# Computed volume per atom and density for a set of crystals of space group R-3m that contain fluorine

Using UPET at the PET-MAD-S 1.6 level, the volume per atom and density were computed for 8 crystals of space group R-3m that contain fluorine, and the table below reports them.

| crystal | volume per atom (Å³) | density (g/cm³) |
|---|---|---|
| Ca2SbF | 24.86 | 3.689 |
| SrCaF4 | 14.86 | 3.793 |
| Ca2PF | 20.74 | 2.604 |
| Na2BrF | 18.74 | 3.210 |
| NaYF4 | 13.81 | 3.766 |
| Ca2AsF | 21.64 | 3.339 |
| Cd2NF | 14.37 | 7.447 |
| NaAgF2 | 13.32 | 5.263 |

Across the table, crystals with a larger volume per atom mostly have a lower density, although the link is not strict. One exception is Ca2SbF compared with Ca2PF. Although the volume per atom of Ca2SbF is larger, at 24.86 Å³ against 20.74 Å³, its density of 3.689 g/cm³ is higher than the 2.604 g/cm³ of Ca2PF. That Ca2SbF is denser than Ca2PF while having the larger volume per atom is explained entirely by the masses of the atoms. In Ca2SbF they average 55.2 u, in Ca2PF they average 32.5 u, and density is the mean atomic mass over the volume per atom. The volume per atom grows steadily through the series Ca2PF 20.74 Å³, Ca2AsF 21.64 Å³, Ca2SbF 24.86 Å³, where one element is replaced by the next one down its group.